The table lists the mean nearest-neighbour distance, formation energy and density of 13 crystals of four elements, calculated with PBEsol in SIESTA 5.4.2. Unlike the other columns, the mean atomic mass is not a result of the calculations but of the formula.

\begin{tabular}{lrrrrr}
\hline
crystal & structure & mean atomic mass (u) & mean nearest-neighbour distance (Å) & formation energy (eV/atom) & density (g/cm³) \\
\hline
Nb2GaInO8 & P2 & 42 & 1.942 & -2.46 & 6.0 \\
TiCo2NiSi2 & Pmc2\_1 & 47 & 2.293 & -0.66 & 6.6 \\
LaFe2SbO6 & R3 & 47 & 1.993 & -1.93 & 6.8 \\
GeSnCO & P3m1 & 55 & 2.132 & 0.12 & 5.8 \\
Zr6HfRuN8 & P2/m & 59 & 2.223 & -1.89 & 8.5 \\
Ta4Nb4PC7 & Imm2 & 76 & 2.256 & -0.28 & 10.5 \\
Hf2V2Si3Ge & Pm & 77 & 2.494 & -0.56 & 8.4 \\
In2CdGeAs4 & I-42m & 89 & 2.540 & -0.13 & 5.5 \\
Ga6SbPTe4 & C2/m & 90 & 2.752 & -0.15 & 6.4 \\
SiSnPbC & P3m1 & 92 & 2.239 & 0.67 & 6.9 \\
Zr2HfNi3Sn3 & Imm2 & 99 & 2.620 & -0.70 & 8.9 \\
GaIn3Sb2As2 & P3m1 & 101 & 2.668 & -0.09 & 5.5 \\
PdPt3TeSe3 & Pm & 132 & 2.471 & -0.07 & 9.6 \\
\hline
\end{tabular}

- Mean nearest-neighbour distance and mean atomic mass mostly rise together: a larger mean nearest-neighbour distance usually means a higher mean atomic mass.
- This does not hold for Ga6SbPTe4 and PdPt3TeSe3. The mean nearest-neighbour distance of Ga6SbPTe4, 2.752 Å, exceeds the 2.471 Å of PdPt3TeSe3, but the mean atomic mass of Ga6SbPTe4 is lower: 90 u against 132 u.
- Mean nearest-neighbour distance: maximum 2.752 Å (Ga6SbPTe4), minimum 1.942 Å (Nb2GaInO8).